Computed density and volume per atom of crystals of space group P2_13

We computed density and volume per atom with PET-OMAD-S in UPET for 9 crystals of space group P2_13, and the table gives the results. The mean atomic mass simply comes from the formula and is not an output of the calculations.

\begin{tabular}{lrrr}
\hline
crystal & density (g/cm³) & volume per atom (Å³) & mean atomic mass (u) \\
\hline
In2AsP & 5.719 & 24.36 & 83.88 \\
BaPtP & 8.747 & 22.99 & 121.13 \\
PdAsSe & 7.681 & 18.76 & 86.77 \\
IrAsSe & 10.957 & 17.48 & 115.37 \\
GaAu & 13.018 & 17.01 & 133.35 \\
AlAg & 6.869 & 16.30 & 67.43 \\
HfSO & 8.424 & 14.89 & 75.52 \\
AlNi & 5.930 & 12.00 & 42.84 \\
NiSi & 6.453 & 11.17 & 43.39 \\
\hline
\end{tabular}

- The volume per atom and the mean atomic mass move in the same direction for most of these crystals, with a larger volume per atom generally meaning a higher mean atomic mass.
- The tendency does not hold for In2AsP compared with GaAu. Although the volume per atom of In2AsP is larger, at 24.36 Å³ against 17.01 Å³, its mean atomic mass of 83.88 u is lower than the 133.35 u of GaAu.
- The volume per atom runs from 11.17 Å³ for NiSi up to 24.36 Å³ for In2AsP.
- Among the crystals that contain arsenic, 3 in number, the mean volume per atom is 20.20 Å³. For the other crystals it is 15.73 Å³.